### Computed formation energy, effective electron mass and minimum direct gap of crystals that contain silicon

The table lists formation energy, effective electron mass and minimum direct gap for 7 crystals that contain silicon, all calculated with RPBE in VASP 6.6.1.

| crystal | formation energy (eV/atom) | electron mass (mₑ) | minimum direct gap (eV) |
|---|---|---|---|
| VGaSi2O8 (I-4m2) | -1.98 | 2.7 | 1.31 |
| ScVSi2O8 (I-4m2) | -2.40 | 2.6 | 1.00 |
| VInSi2O8 (I-4m2) | -1.95 | 2.2 | 1.03 |
| ZrSiC2 (P3m1) | -0.11 | 0.6 | 0.85 |
| Si2N2O (Cmc2_1) | -1.49 | 0.4 | 4.95 |
| SiC (zinc blende) | -0.27 | 0.3 | 4.51 |
| Si2PbN4 (I-42d) | -0.08 | 0.2 | 0.78 |

A tendency showed between formation energy and effective electron mass: as one rose, the other mostly fell. Against this tendency, VGaSi2O8 had a higher formation energy than ScVSi2O8 (-1.98 eV/atom and -2.40 eV/atom) but a larger effective electron mass (2.7 mₑ and 2.6 mₑ).